Table of bulk modulus and Young's modulus for crystals that contain manganese

The following bulk modulus and Young's modulus of 16 crystals that contain manganese were calculated with VASP at the PBEsol level.

```
crystal    structure  bulk modulus (GPa)  Young's modulus (GPa)
Mn2B          I4/mcm              346.29                  485.3
Mn2MoSi      Heusler              284.90                  333.3
MnRh2Si      Heusler              237.66                  111.9
Mn2FeCo      Heusler              236.37                  277.3
MnAlFe2      Heusler              226.62                  365.7
MnCo2Ge      Heusler              226.00                  270.1
Mn3Ga          Fm-3m              224.46                  227.7
MnGaCo2      Heusler              218.99                  251.3
MnCoRhGe       F-43m              218.96                  213.7
Mn2CoNi       P4/mmm              183.96                  227.4
LuMnRh2      Heusler              159.98                  156.0
SrMnSeO6        P312              115.88                  143.7
MnZnCl2F2       Cmmm               78.81                   71.9
MnSe       rock salt               56.20                   92.3
KMnAgS2        I-4m2               34.09                   35.5
KMnAs         P4/nmm               22.91                   44.1
```

The bulk modulus tends to follow the Young's modulus: a higher Young's modulus usually comes with a higher bulk modulus. The tendency does not hold for MnGaCo2 and MnRh2Si. With a higher Young's modulus (251.3 GPa against 111.9 GPa), MnGaCo2 still has a lower bulk modulus (218.99 GPa against 237.66 GPa). The bulk modulus of Mn2B, 346.29 GPa, is the highest bulk modulus listed, while that of KMnAs, 22.91 GPa, is the lowest bulk modulus.